# Computed minimum direct gaps of selected crystals that contain lead

The following minimum direct gaps of 14 crystals that contain lead come from calculations I ran in CP2K 2026.2 with PBE. The geometries come from a prior relaxation with PBEsol. The mean atomic mass needs no calculation. I derived it from the formula of each crystal.

| crystal | minimum direct gap (eV) | mean atomic mass (u) |
|---|---|---|
| Hg3Pb2S5 (I-4m2) | 0.581 | 117.6 |
| SiGe2PbO8 (Cmm2) | 0.702 | 42.4 |
| Zn5PbS6 (P3m1) | 1.077 | 60.5 |
| Hf2SiPbO8 (P3m1) | 1.495 | 60.0 |
| NbPb2BiO6 (Pmm2) | 1.642 | 81.2 |
| Hf2SnPbO6 (Amm2) | 1.810 | 77.9 |
| Si2PbC3 (P3m1) | 1.821 | 49.9 |
| CaSn2PbO6 (P4mm) | 1.906 | 58.1 |
| In2PbO4 (Ama2) | 2.458 | 71.5 |
| ZrSnPb2O6 (P4mm) | 2.553 | 72.0 |
| ZrHfPb2O6 (P4mm) | 2.601 | 78.0 |
| PbSeO3 (P2_1/m) | 2.882 | 66.8 |
| PbSO3 (P2_1/m) | 3.348 | 57.5 |
| PbF2 (Pnma) | 4.474 | 81.7 |

Sorting by minimum direct gap does not bring the mean atomic mass into any clear order. At the top end of minimum direct gap is PbF2 with 4.474 eV. At the bottom end is Hg3Pb2S5 with 0.581 eV. Taking only the 3 crystals that contain silicon, the mean minimum direct gap is 1.339 eV, compared with 2.303 eV for all other entries.